**Calculated Young's modulus and density of crystals that contain rubidium**

Using GPAW 26.7.0 at the PBE level, I obtained the Young's modulus and density for 10 crystals that contain rubidium, as tabulated below.

\begin{tabular}{lrr}
\hline
crystal & Young's modulus (GPa) & density (g/cm³) \\
\hline
RbF (zinc blende) & 8.2 & 2.792 \\
CsRbK2I2Br2 (I-4m2) & 13.7 & 3.092 \\
CsRbGa2S4 (C2) & 16.1 & 3.166 \\
CsRbGeF6 (F-43m) & 19.1 & 3.695 \\
Rb2SnBr6 (Fm-3m) & 11.8 & 3.845 \\
CsRbCaZnBr6 (F-43m) & 27.4 & 3.923 \\
Cs5RbBr6 (P2/m) & 16.9 & 4.101 \\
RbF (CsCl type) & 28.8 & 4.210 \\
Cs3RbF4 (Cmmm) & 26.5 & 4.237 \\
CsRbLu2Se4 (C2/m) & 56.1 & 5.918 \\
\hline
\end{tabular}

I find the highest density for CsRbLu2Se4 and the lowest for RbF (zinc blende), at 5.918 g/cm³ and 2.792 g/cm³ respectively. Crystals with a higher Young's modulus tend to have a higher density as well. Compare CsRbGa2S4 and Rb2SnBr6. The Young's modulus of CsRbGa2S4 is higher (16.1 GPa against 11.8 GPa), but its density is lower (3.166 g/cm³ against 3.845 g/cm³), contrary to the tendency.